For 7 point defects in crystals that contain palladium, change in volume per atom, density of states near the Fermi level and maximum atomic spin moment were computed using PBEsol in Quantum ESPRESSO, and the results are collected below.

| crystal | crystal structure | defect | change in volume (%) | DOS within 0.4 eV of the Fermi level (states/eV per atom) | max. spin moment of an atom (μB) |
|---|---|---|---|---|---|
| MnNi6Pd | P4/mmm | 8.33% Zn | 1.2 | 1.3 | 3.0 |
| Co2Pd | Immm | 25% Ni | 0.0 | 1.0 | 1.9 |
| Co5Pd | P4/mmm | 20% Cu | 1.4 | 0.9 | 1.8 |
| FeCoNiPd | Pmmm | 25% Au | 3.8 | 0.8 | 2.9 |
| TiZnPd2 | P4/mmm | 12.5% Mn | -0.5 | 0.8 | 3.8 |
| MnPd | CsCl type | Cu-doped, cell of 32 atoms | -0.5 | 0.6 | 3.7 |
| FeNiPdPt | Pmmm | 25% Co | -2.3 | 0.8 | 3.1 |

Broadly, where the change in volume per atom is larger, the maximum atomic spin moment is smaller. Compare TiZnPd2 with 12.5% Mn with FeNiPdPt with 25% Co. The change in volume per atom of TiZnPd2 with 12.5% Mn is -0.5 %, that of FeNiPdPt with 25% Co -2.3 %, and yet the maximum atomic spin moment of TiZnPd2 with 12.5% Mn (3.8 μB) is larger than that of FeNiPdPt with 25% Co (3.1 μB). Of all entries, FeCoNiPd with 25% Au has the largest change in volume per atom (3.8 %) and FeNiPdPt with 25% Co the smallest (-2.3 %). Mean change in volume per atom: 1.7 % for the 3 crystals that contain cobalt, -0.5 % for all others.